## Substitution energy, density of states near the Fermi level and distance to the site's neighbours of point defects in crystals that contain nitrogen

Below are 14 point defects in crystals that contain nitrogen. For each, substitution energy, density of states near the Fermi level and distance to the site's neighbours were computed with PBEsol in the unnamed code.

| crystal | crystal structure | defect | substitution energy (eV) | DOS within 0.4 eV of the Fermi level (states/eV per atom) | mean distance to neighbours (Å) |
|---|---|---|---|---|---|
| W3Mo2N5 | Cm | Cr-doped, cell of 30 atoms | -1.1 | 0.515 | 2.18 |
| Sc3InN | Pm-3m | Ge-doped, cell of 35 atoms | -0.3 | 0.469 | 3.08 |
| HfTi4N4 | I4/m | Bi-doped, cell of 36 atoms | 8.0 | 0.460 | 2.40 |
| WN | WC type | Co-doped, cell of 36 atoms | -1.0 | 0.447 | 2.25 |
| Zr2HfTi2NbN6 | Amm2 | V-doped, cell of 24 atoms | 1.7 | 0.437 | 2.14 |
| ZrTiN2 | P2/m | O-doped, cell of 32 atoms | -1.6 | 0.369 | 2.29 |
| ZrHf3Nb4N8 | P-6m2 | B-doped, cell of 32 atoms | 2.2 | 0.364 | 2.24 |
| TiW2CN2 | P-6m2 | Bi-doped, cell of 24 atoms | 7.9 | 0.336 | 2.36 |
| Ti4C3N | R-3m | S-doped, cell of 32 atoms | 2.2 | 0.231 | 2.31 |
| Ta3Nb5N8 | Pm | V-doped, cell of 32 atoms | 0.3 | 0.208 | 2.15 |
| Nb4WCN4 | P3m1 | S-doped, cell of 40 atoms | -0.3 | 0.192 | 2.33 |
| Y4HfN5 | I4/m | B-doped, cell of 30 atoms | 4.2 | 0.145 | 2.42 |
| TaNbN2 | P-6 | C-doped, cell of 36 atoms | 1.7 | 0.101 | 2.13 |
| Ga4SbAs2N | Pmm2 | Pb-doped, cell of 32 atoms | 0.2 | 0.085 | 2.62 |

No crystal in the table exceeds Ge-doped Sc3InN in distance to the site's neighbours, at 3.08 Å. None falls below C-doped TaNbN2, at 2.13 Å. Here the distance to the site's neighbours of a crystal does not help to predict its substitution energy. Averaged over the 5 crystals that contain niobium, the distance to the site's neighbours is 2.20 Å. Over all other crystals it is 2.43 Å. In distance to the site's neighbours, Bi-doped TiW2CN2 and S-doped Nb4WCN4 are close, at 2.36 Å and 2.33 Å. In substitution energy they are far apart, at 7.9 eV and -0.3 eV.